We calculate the band gap and mean nearest-neighbour distance of 12 crystals of space group I4_1/amd. We use AM05 and run the calculations in SIESTA. The table below shows the results. The column of mean atomic mass needs no calculation. The formula determines it.

| crystal | band gap (eV) | mean atomic mass (u) | mean nearest-neighbour distance (Å) |
|---|---|---|---|
| Ti2N | 0.00 | 36.6 | 2.04 |
| Si | 0.00 | 28.1 | 2.48 |
| ZrHfC2 | 0.00 | 73.4 | 2.31 |
| HfNbC2 | 0.00 | 73.9 | 2.26 |
| NaBiTe2 | 0.32 | 121.8 | 3.13 |
| LiInO2 | 1.87 | 38.4 | 2.19 |
| TaBO4 | 3.47 | 42.6 | 1.57 |
| TaGaO4 | 3.65 | 52.4 | 1.86 |
| HfO2 | 4.35 | 70.2 | 2.05 |
| ScPO4 | 4.63 | 23.3 | 1.65 |
| SiO2 | 5.86 | 20.0 | 1.76 |
| LuPO4 | 5.96 | 45.0 | 1.67 |

The table shows a trend. The band gap is usually smaller in crystals whose mean nearest-neighbour distance is larger. An exception is SiO2 against TaBO4: SiO2 has the larger mean nearest-neighbour distance of the two (1.76 Å against 1.57 Å), yet its band gap of 5.86 eV is larger than that of TaBO4 (3.47 eV). Compare Ti2N with HfO2. The mean nearest-neighbour distance is almost equal (2.04 Å and 2.05 Å). The band gap is not (0.00 eV and 4.35 eV).